I used the unnamed code with PBEsol to calculate the formation energy, density and volume per atom of 15 crystals that contain carbon, and the table lists the results. The column of mean atomic masses is derived from the formulas alone.

| crystal | structure | formation energy (eV/atom) | density (g/cm³) | volume per atom (Å³) | mean atomic mass (u) |
|---|---|---|---|---|---|
| Ta4VC5 | R-3m | −0.633 | 13.165 | 10.530 | 83.5 |
| Ta2Nb3MoC6 | P3m1 | −0.535 | 10.319 | 10.843 | 67.4 |
| Nb2CO | Imm2 | −1.190 | 8.034 | 11.049 | 53.5 |
| HfNb4C5 | R-3m | −0.720 | 9.019 | 11.235 | 61.0 |
| HfTa2C3 | I4/mmm | −0.802 | 14.105 | 11.310 | 96.1 |
| TiMoC2 | P3m1 | −0.101 | 6.042 | 11.531 | 42.0 |
| SiGe2SnC4 | I2_12_12_1 | 0.341 | 5.710 | 12.364 | 42.5 |
| WMoSiC | Pmm2 | −0.021 | 10.466 | 12.689 | 80.0 |
| CdCN2 | R-3m | 0.064 | 4.862 | 13.015 | 38.1 |
| CaMg3C8 | Immm | 0.412 | 2.112 | 13.696 | 17.4 |
| Hf8C5 | R-3m | −0.822 | 12.742 | 14.916 | 114.5 |
| Hf8Mo4CN3 | P-3m1 | −0.652 | 12.713 | 15.231 | 116.6 |
| AlInC | half-Heusler | 1.157 | 5.282 | 16.119 | 51.3 |
| Ta2Si6Ge7C | P3m1 | 0.479 | 5.409 | 20.164 | 65.7 |
| Ge3SnPb3C | Amm2 | 0.624 | 7.419 | 27.145 | 121.3 |

Where one crystal has a higher density than another, its mean atomic mass is in most cases higher too. Ta4VC5 does not fit this tendency: its density is higher than that of Ge3SnPb3C (13.165 g/cm³ against 7.419 g/cm³), yet its mean atomic mass is lower (83.5 u against 121.3 u). Ge3SnPb3C is the less dense of the two even though its atoms are heavier. The reason is that they take up more room, with a volume per atom of 27.145 Å³ against 10.530 Å³ for Ta4VC5. The density is highest for HfTa2C3 and lowest for CaMg3C8, with values of 14.105 g/cm³ and 2.112 g/cm³. Averaged over the 4 crystals that contain hafnium, the density is 12.145 g/cm³. For the rest of the table, the mean is 7.165 g/cm³.